### Table of cohesive energies for crystals of space group I-4

VASP was used to calculate the cohesive energies of 8 crystals of space group I-4 with r2SCAN, and the results were entered in the table. Unlike the other columns, the mean atomic mass was derived from the formula rather than calculated.

```json
[
  {"crystal": "Ca2SiGeN4", "cohesive energy (eV/atom)": 5.1, "mean atomic mass (u)": 29.6},
  {"crystal": "Cd2SiGeN4", "cohesive energy (eV/atom)": 4.1, "mean atomic mass (u)": 47.7},
  {"crystal": "InTlTeS4", "cohesive energy (eV/atom)": 3.0, "mean atomic mass (u)": 82.1},
  {"crystal": "Mg2SiGeN4", "cohesive energy (eV/atom)": 4.9, "mean atomic mass (u)": 25.7},
  {"crystal": "Sr2SiGeN4", "cohesive energy (eV/atom)": 4.9, "mean atomic mass (u)": 41.5},
  {"crystal": "AgGeBO4", "cohesive energy (eV/atom)": 5.1, "mean atomic mass (u)": 36.5},
  {"crystal": "AgSiBO4", "cohesive energy (eV/atom)": 5.8, "mean atomic mass (u)": 30.1},
  {"crystal": "Ba2SiGeN4", "cohesive energy (eV/atom)": 4.9, "mean atomic mass (u)": 53.9}
]
```

The cohesive energy ranged from 3.0 eV/atom for InTlTeS4 to 5.8 eV/atom for AgSiBO4. Crystals with a higher mean atomic mass tended to have a lower cohesive energy. Compared with Mg2SiGeN4, AgGeBO4 had a higher mean atomic mass, 36.5 u against 25.7 u, but a higher cohesive energy, 5.1 eV/atom against 4.9 eV/atom, contrary to the tendency.